The electron affinity, minimum direct gap and ionisation energy of sheets that contain molybdenum

The table below collects the electron affinity, minimum direct gap and ionisation energy of 6 sheets that contain molybdenum, all of which were calculated with PBEsol in GPAW. The calculations start from crystal structures that had already been relaxed with rev-vdW-DF2.

| crystal | form | electron affinity (eV) | minimum direct gap (eV) | ionisation energy (eV) |
|---|---|---|---|---|
| WMoTe3Se | 2 layers | 3.72 | 1.1 | 4.60 |
| WMoTe4 | single layer | 3.66 | 1.1 | 4.74 |
| MoTe2 | 4 layers | 4.05 | 1.0 | 4.81 |
| WMoTe2Se2 | single layer | 3.69 | 1.3 | 4.96 |
| MoS2 | 2 layers | 4.29 | 1.7 | 5.55 |
| MoO3 | 3 layers | 6.81 | 2.5 | 8.45 |

Within this set, MoO3 has the largest electron affinity, at 6.81 eV, whereas WMoTe4 has the smallest electron affinity, at 3.66 eV. On the whole, crystals with a higher ionisation energy also tend to have a larger electron affinity, although the tendency is not without exceptions. An exception can be seen in WMoTe4 compared with WMoTe3Se, since WMoTe4 has a higher ionisation energy (4.74 eV as opposed to 4.60 eV) but a smaller electron affinity (3.66 eV as opposed to 3.72 eV). The mean electron affinity is 3.69 eV among the 3 crystals that contain tungsten and 5.05 eV among those that do not.